**Comparing net spin moments per atom across crystals of three elements**

Below, the table shows the net spin moments per atom of 11 crystals of three elements, as we calculate them with PBE in CP2K 2026.2. The calculations use crystal structures that we relax beforehand with rev-vdW-DF2. Unlike the other columns, the mean atomic mass is not a calculated result but follows from the formula.

```json
[
  {"crystal": "CrWTe4", "structure": "P-6m2", "net moment per atom (μB)": 0.339, "mean atomic mass (u)": 124.4},
  {"crystal": "MoPI", "structure": "P-6m2", "net moment per atom (μB)": 0.000, "mean atomic mass (u)": 84.6},
  {"crystal": "BiFeO3", "structure": "P4mm", "net moment per atom (μB)": 0.000, "mean atomic mass (u)": 62.6},
  {"crystal": "MnBiO3", "structure": "P4mm", "net moment per atom (μB)": 0.000, "mean atomic mass (u)": 62.4},
  {"crystal": "CuSn3O4", "structure": "P4/mmm", "net moment per atom (μB)": 0.095, "mean atomic mass (u)": 60.5},
  {"crystal": "Mn2PBr", "structure": "P-6m2", "net moment per atom (μB)": 1.505, "mean atomic mass (u)": 55.2},
  {"crystal": "CdMoCl6", "structure": "R-3m", "net moment per atom (μB)": 0.250, "mean atomic mass (u)": 52.6},
  {"crystal": "NbMnS4", "structure": "Amm2", "net moment per atom (μB)": 0.000, "mean atomic mass (u)": 46.0},
  {"crystal": "VMoS4", "structure": "P-6m2", "net moment per atom (μB)": 0.140, "mean atomic mass (u)": 45.9},
  {"crystal": "CrRuCl6", "structure": "R3", "net moment per atom (μB)": 0.250, "mean atomic mass (u)": 45.7},
  {"crystal": "MnCrCl6", "structure": "R3", "net moment per atom (μB)": 0.125, "mean atomic mass (u)": 40.0}
]
```

For this set of crystals, knowing the mean atomic mass tells us little about the net spin moment per atom.